The table lists band gap, ionisation energy and electron affinity for 9 films with (010) faces, calculated with revTPSS in VASP 6.6.1. The crystal structures were relaxed with PBE beforehand.

| crystal | crystal structure | film | band gap (eV) | ionisation energy (eV) | electron affinity (eV) |
|---|---|---|---|---|---|
| YSc4N5(010) | Immm | 6.9 Å | 0.193 | 3.347 | 3.15 |
| SnS(010) | Pnma | 10.1 Å | 0.952 | 5.139 | 4.19 |
| AlGa2As3(010) | Imm2 | 12.2 Å | 0.981 | 5.154 | 4.17 |
| Cd3TeSeS(010) | Imm2 | 8.9 Å | 1.304 | 5.464 | 4.16 |
| Ga3InAs4(010) | Cm | 8.3 Å | 1.356 | 5.177 | 3.82 |
| ScGaN2(010) | Pmmn | 4.5 Å | 1.880 | 4.025 | 2.14 |
| Ta2O5(010) | Pmmn | 6.6 Å | 1.962 | 5.624 | 3.66 |
| ZrO2(010) | P2_1/c | 10.5 Å | 2.197 | 3.541 | 1.34 |
| YTaO4(010) | C2/c | 5.5 Å | 4.275 | 7.077 | 2.80 |

The largest electron affinity in the table belongs to SnS(010) (4.19 eV), the smallest to ZrO2(010) (1.34 eV). The data show a tendency for electron affinity to decrease as band gap increases: entries with a larger band gap mostly have a smaller electron affinity.

Compared with YSc4N5(010), Cd3TeSeS(010) has a larger band gap (1.304 eV against 0.193 eV) but a larger electron affinity (4.16 eV against 3.15 eV), contrary to the tendency. Separating the 3 crystals that contain oxygen from the others gives mean electron affinities of 2.60 eV and 3.60 eV, respectively.